**Computed density and Poisson's ratio for crystals that contain cobalt**

The table below collects the density and Poisson's ratio for 14 crystals that contain cobalt, computed with MEAM in LAMMPS 22 Jul 2025. Keep in mind that the mean atomic mass is not an output of the calculations, because the formula fixes it.

```
crystal	structure	mean atomic mass (u)	density (g/cm³)	Poisson's ratio
CoPt	WC type	127.0	15.471	0.3632
CoCu	Amm2	61.2	8.811	0.3357
Co7Ni2	P-31m	58.9	8.867	0.3134
CoNi2	C2/m	58.8	8.884	0.3060
FeCoNi6	Pmm2	58.4	8.699	0.3017
MnCo4Ni3	P-4m2	58.3	8.704	0.3178
Fe2Co3Ni3	Pmmm	58.1	8.556	0.3069
MnFeCo6	Fm-3m	58.0	8.569	0.3261
FeCoNi2	Pmm2	58.0	8.583	0.3222
Fe2CoNi	P4/mmm	57.3	8.237	0.3668
Mn5Fe4Co6Ni	Fmmm	56.9	8.190	0.3474
Mn4FeCo3	P4/mmm	56.5	8.148	0.3905
Al2CoNi	P2_1	42.9	5.715	0.3327
Al3Co	Cu3Au type	35.0	4.205	0.2823
```

If we look down the Poisson's ratio column, Mn4FeCo3 has the highest Poisson's ratio, 0.3905, while Al3Co has the lowest Poisson's ratio, 0.2823. As for Poisson's ratio and density, I can't see a clear link between them in these numbers. In Poisson's ratio, CoPt and Fe2CoNi are almost level, 0.3632 against 0.3668. In density they are clearly apart, 15.471 g/cm³ against 8.237 g/cm³.